This table covers 8 crystals of space group I4/mmm. Their entropy at 298 K, formation energy and elastic constant C13 come from PET-OMAD-S calculations run in UPET.

| crystal | entropy at 298 K (J/(K·mol of atoms)) | formation energy (eV/atom) | C13 (GPa) |
|---|---|---|---|
| HfTi2CN2 | 17.61 | -1.60 | 103.36 |
| SrPd2P2 | 33.63 | -0.90 | 86.56 |
| BaCu2Se2 | 44.49 | -0.88 | 45.14 |
| CaRh2Ge2 | 32.21 | -0.84 | 76.34 |
| Hf3TiH8 | 13.14 | -0.58 | 128.21 |
| CaCu2Si2 | 27.95 | -0.46 | 63.62 |
| V2Al | 25.14 | -0.14 | 95.87 |
| Nb2Mo | 31.52 | -0.10 | 124.01 |

As the elastic constant C13 increases, the entropy at 298 K mostly decreases. Compare SrPd2P2 with CaCu2Si2: the elastic constant C13 is 86.56 GPa against 63.62 GPa, while the entropy at 298 K is 33.63 J/(K·mol of atoms) against 27.95 J/(K·mol of atoms), so SrPd2P2 has the higher entropy at 298 K despite the higher elastic constant C13. At 44.49 J/(K·mol of atoms), the entropy at 298 K of BaCu2Se2 is the highest in the set, and at 13.14 J/(K·mol of atoms), that of Hf3TiH8 is the lowest.